# Films that contain zirconium compared by density of states near the Fermi level and mean nearest-neighbour distance

For a first look at films that contain zirconium, the table shows the density of states near the Fermi level and mean nearest-neighbour distance of 11 of them, as calculated with PBE in Quantum ESPRESSO 7.5.

```
crystal         crystal structure    film  DOS within 0.2 eV of the Fermi level (states/eV per atom)  mean nearest-neighbour distance (Å)
ZrS(110)                   P4/nmm   7.7 Å                                                       0.56                                2.530
ZrTaC2(110)                P4/mmm   6.9 Å                                                       0.29                                2.234
Zr2TiC3(001)                 Immm   4.9 Å                                                       0.45                                2.213
ZrTa2C3(010)                 Immm   6.8 Å                                                       0.22                                2.197
ZrHf3N4(11-20)               R-3m   6.4 Å                                                       0.48                                2.169
Zr2HfN3(10-10)              P-3m1   8.4 Å                                                       0.51                                2.157
Zr3Ti2VC6(010)               C2/m   4.8 Å                                                       0.56                                2.152
ZrTiNbN3(010)                Imm2   8.9 Å                                                       0.50                                2.144
Zr2TiNbN4(010)               C2/m   7.9 Å                                                       0.54                                2.098
ZrTi5N6(010)                 C2/m  13.7 Å                                                       0.43                                2.074
ZrTi3N4(010)                 C2/m   6.1 Å                                                       0.51                                2.016
```

If you compare the mean nearest-neighbour distance with the density of states near the Fermi level, no clear pattern shows up in this table. Averaged over the 4 crystals that contain carbon, the density of states near the Fermi level is 0.38 states/eV per atom. Over all the others, it is 0.50 states/eV per atom. Zr2TiC3(001) and ZrTa2C3(010) have nearly the same mean nearest-neighbour distance (2.213 Å and 2.197 Å), but clearly different values of the density of states near the Fermi level: 0.45 states/eV per atom and 0.22 states/eV per atom.